**Volume per atom and density of crystals that contain germanium**

This table contains 14 crystals that contain germanium. Their volume per atom and density were not taken from experiment but calculated with PBE in GPAW.

| crystal | volume per atom (Å³) | density (g/cm³) |
|---|---|---|
| LuPdGe (P6_3mc) | 19.24 | 10.18 |
| Ni2Ru2SiGe (P-6m2) | 12.58 | 9.24 |
| Ge5SnN8 (F-43m) | 10.84 | 6.50 |
| GeSnO4 (P-4m2) | 11.13 | 6.35 |
| ScFeGe (P-62m) | 16.03 | 5.99 |
| ZrGeO4 (I4_1/a) | 10.74 | 5.87 |
| GeSnSb2Te2Se3 (Cm) | 30.11 | 5.68 |
| Ge11Sn (P3m1) | 24.91 | 5.10 |
| Ge3SeS2 (P-3m1) | 20.84 | 4.79 |
| Ge2TeS3 (Ima2) | 21.80 | 4.69 |
| Al3Ge2 (P4/mbm) | 18.21 | 4.12 |
| GeO2 (P6_3/mmc) | 21.84 | 2.65 |
| Na2GeS3 (Cmc2_1) | 25.77 | 2.31 |
| ZrSiGeS6 (P2) | 33.31 | 2.13 |

In general, a higher density goes with a smaller volume per atom in this table, although the relation does not hold for every pair. Against this tendency, the volume per atom of LuPdGe (19.24 Å³) is larger than that of ZrGeO4 (10.74 Å³), even though the density of LuPdGe (10.18 g/cm³) is higher than that of ZrGeO4 (5.87 g/cm³). That LuPdGe is denser than ZrGeO4 while taking up more volume per atom is accounted for by the average mass of its atoms, 118.01 u compared with 37.98 u. Another exception is given by GeSnSb2Te2Se3 and Al3Ge2. Although the density of GeSnSb2Te2Se3 is higher than that of Al3Ge2 (5.68 g/cm³ against 4.12 g/cm³), the volume per atom of GeSnSb2Te2Se3 is larger (30.11 Å³ against 18.21 Å³). The higher density of GeSnSb2Te2Se3 compared with Al3Ge2 is explained by its mean atomic mass, 103.00 u against 45.24 u, which outweighs its larger volume per atom. The volume per atom ranges from 10.74 Å³ for ZrGeO4 to 33.31 Å³ for ZrSiGeS6.

Volumes from PBE are usually slightly larger than measured ones, which makes the densities slightly too low.